The table lists 16 films with (100) faces that contain tellurium with their electron affinity, minimum direct gap and mean nearest-neighbour distance. We calculate all values with PBE in VASP.

```
crystal           crystal structure    film  electron affinity (eV)  minimum direct gap (eV)  mean nearest-neighbour distance (Å)
MgZn4Te4Se(100)                Imm2   4.4 Å                     3.6                      1.9                               2.5609
Cd3Hg2Te4Se(100)              I-4m2   9.3 Å                     4.3                      0.9                               2.7683
Zn3Cd2TeSe4(100)               Imm2   6.3 Å                     4.0                      1.5                               2.5286
CaHfTeO2(100)                  I4mm   3.8 Å                     2.7                      1.6                               2.2160
ZnHg2Te2Se(100)               I-4m2   6.7 Å                     4.3                      0.8                               2.6738
ZnHg4Te5(100)                 I-4m2   4.6 Å                     3.8                      1.3                               2.7406
AgInTe2(100)                P-42_1m   3.7 Å                     4.5                      0.7                               2.7345
CdPbTe2(100)                 Pmn2_1   4.6 Å                     4.1                      1.2                               2.9884
Pb5Te4Se(100)                  C2/m  13.2 Å                     3.9                      0.9                               3.0378
Zn5TeSeS3(100)                 Imm2   6.0 Å                     3.8                      1.4                               2.3623
Te5Se(100)                       P2  11.6 Å                     4.7                      0.5                               2.7072
Na2Ag2TeO(100)                 Cmm2   8.2 Å                     2.2                      1.5                               2.2363
Cd2HgTe3(100)                 I-4m2   7.1 Å                     4.0                      1.1                               2.8232
Sc2GeTe3Se(100)                Imm2   8.7 Å                     4.2                      0.6                               2.7078
Na2TeO3(100)                   Pma2  21.2 Å                     1.6                      3.2                               2.0575
CdHg4Te5(100)                 I-4m2   4.7 Å                     3.8                      1.3                               2.7927
```

- Na2TeO3(100) has the largest minimum direct gap in the table, at 3.2 eV. Te5Se(100) has the smallest, at 0.5 eV.
- As a rule, a larger electron affinity comes with a smaller minimum direct gap. The rule is a tendency, not a law.
- An exception is Zn3Cd2TeSe4(100) against ZnHg4Te5(100). Its electron affinity is larger (4.0 eV against 3.8 eV), yet its minimum direct gap is larger (1.5 eV against 1.3 eV).
- Another exception comes from CdPbTe2(100) and Pb5Te4Se(100). The electron affinity of CdPbTe2(100) is 4.1 eV, and that of Pb5Te4Se(100) is 3.9 eV. So CdPbTe2(100) has the larger electron affinity. Still, its minimum direct gap of 1.2 eV is larger than the 0.9 eV of Pb5Te4Se(100).
- Group the crystals. Those that contain oxygen (3 of them) average 2.1 eV in minimum direct gap. The remaining ones average 1.1 eV.